**Silicon-doped crystals: change in volume per atom and distance to the site's neighbours**

Below are the change in volume per atom and distance to the site's neighbours of 8 silicon-doped crystals. Each value was computed with PBEsol in VASP 6.6.1.

```
crystal  crystal structure                      defect  change in volume (%)  mean distance to neighbours (Å)
LiNbO2            P6_3/mmc  Si-doped, cell of 32 atoms                13.103                           2.5671
GaIn3N4               P3m1  Si-doped, cell of 32 atoms                 3.694                           2.4328
AlCuTeS         I2_12_12_1  Si-doped, cell of 32 atoms                 0.093                           2.4789
GaInSb2              P-4m2  Si-doped, cell of 32 atoms                 0.491                           2.6498
ScAl2          cubic Laves  Si-doped, cell of 24 atoms                -1.139                           2.6457
AlGa3P4               Pmm2  Si-doped, cell of 32 atoms                -0.888                           2.2760
Ga2SbP                 R3m  Si-doped, cell of 32 atoms                 0.439                           2.4988
GaSb              wurtzite  Si-doped, cell of 36 atoms                 0.333                           2.6323
```

Si-doped LiNbO2 has the largest change in volume per atom in the table (13.103 %). The smallest change in volume per atom is found for Si-doped ScAl2 (-1.139 %). The table shows no clear relation between distance to the site's neighbours and change in volume per atom. Of the crystals in the table, 3 contain aluminium. Their mean change in volume per atom is -0.645 %, against 3.612 % for the remaining crystals.